Results for films with (001) faces: mean nearest-neighbour distance, minimum direct gap and electron affinity

For 11 films with (001) faces, the table shows mean nearest-neighbour distance, minimum direct gap and electron affinity. These are results of PBE calculations run in Quantum ESPRESSO.

| crystal | crystal structure | film | mean nearest-neighbour distance (Å) | minimum direct gap (eV) | electron affinity (eV) |
|---|---|---|---|---|---|
| TiO2(001) | rutile | 7.4 Å | 1.88 | 1.6 | 4.15 |
| WSBr(001) | F-43m | 5.0 Å | 2.49 | 0.3 | 4.14 |
| ZrHfO4(001) | P2_1/c | 10.8 Å | 2.02 | 3.6 | 2.94 |
| Sc2AlN3(001) | I4/mmm | 13.1 Å | 2.07 | 0.2 | 2.92 |
| PbS(001) | rock salt | 6.0 Å | 2.70 | 1.7 | 2.85 |
| Sc4InN5(001) | I4/m | 6.8 Å | 2.21 | 1.2 | 2.71 |
| LiAlO2(001) | P4_12_12 | 4.7 Å | 1.74 | 3.5 | 2.56 |
| TaAlO4(001) | C2/m | 6.2 Å | 1.87 | 4.4 | 2.45 |
| LuScO3(001) | C2/m | 5.9 Å | 2.09 | 3.8 | 2.23 |
| PbF2(001) | Pnma | 11.7 Å | 2.40 | 4.6 | 2.15 |
| HfO2(001) | I4_1/amd | 5.3 Å | 2.06 | 4.0 | 2.05 |

As a rule, though with exceptions, a crystal with a larger minimum direct gap here has a smaller electron affinity. TiO2(001) and Sc2AlN3(001) are an exception. The minimum direct gap of TiO2(001), 1.6 eV, exceeds that of Sc2AlN3(001), 0.2 eV, yet the electron affinity of TiO2(001) is larger: 4.15 eV against 2.92 eV. The smallest minimum direct gap is that of Sc2AlN3(001), 0.2 eV. The largest is that of PbF2(001), 4.6 eV.